### Table of elastic constant C11, elastic constant C44 and density for crystals of space group P4/mmm that contain cobalt

This section records the elastic constant C11, elastic constant C44 and density calculated for 7 crystals of space group P4/mmm that contain cobalt. All values came from MACE-MPA-0 calculations carried out in MACE 0.3.16.

\begin{tabular}{lrrr}
\hline
crystal & C11 (GPa) & C44 (GPa) & density (g/cm³) \\
\hline
La2Ga8Co & 129.4 & 44.76 & 6.696 \\
TiCdCo6C2 & 359.9 & 67.78 & 8.236 \\
CdFeCo2 & 229.4 & 96.48 & 8.770 \\
Fe5CoNiPt & 210.6 & 104.33 & 9.926 \\
AlFeCo2 & 294.4 & 133.88 & 7.097 \\
Co7Cu & 336.6 & 134.11 & 8.952 \\
Ta2NbCo9 & 339.4 & 149.42 & 11.190 \\
\hline
\end{tabular}

A higher elastic constant C44 was usually found in the crystals whose density was higher. This tendency did not hold for CdFeCo2 and AlFeCo2. Although CdFeCo2 had the higher density (8.770 g/cm³ against 7.097 g/cm³), its elastic constant C44 of 96.48 GPa was lower than the 133.88 GPa of AlFeCo2. The density ranged from 6.696 g/cm³ for La2Ga8Co to 11.190 g/cm³ for Ta2NbCo9.